Young's modulus, bulk modulus, mean nearest-neighbour distance and Poisson's ratio, calculated with PBE in VASP 6.6.1, for 7 crystals that contain nitrogen. Values are below.

| crystal | Young's modulus (GPa) | bulk modulus (GPa) | mean nearest-neighbour distance (Å) | Poisson's ratio |
|---|---|---|---|---|
| TbN (rock salt) | 266.3 | 143.3 | 2.454 | 0.1904 |
| Sc4CN3 (Pm-3m) | 321.9 | 186.0 | 2.280 | 0.2115 |
| TaN (WC type) | 582.0 | 339.2 | 2.238 | 0.2140 |
| WN (NiAs type) | 581.5 | 381.4 | 2.196 | 0.2460 |
| YAl4N5 (I4/m) | 300.8 | 207.3 | 1.988 | 0.2581 |
| InBN2 (P-4m2) | 278.3 | 204.0 | 1.792 | 0.2726 |
| ScTaN2O (Cmmm) | 104.1 | 149.9 | 1.959 | 0.3843 |

TaN has the highest Young's modulus in the table, 582.0 GPa. ScTaN2O has the lowest, 104.1 GPa. Trend: higher Young's modulus, higher bulk modulus. It holds for most rows, not all. TbN is an exception with respect to ScTaN2O. Its Young's modulus is higher (266.3 GPa against 104.1 GPa), but its bulk modulus is lower (143.3 GPa against 149.9 GPa).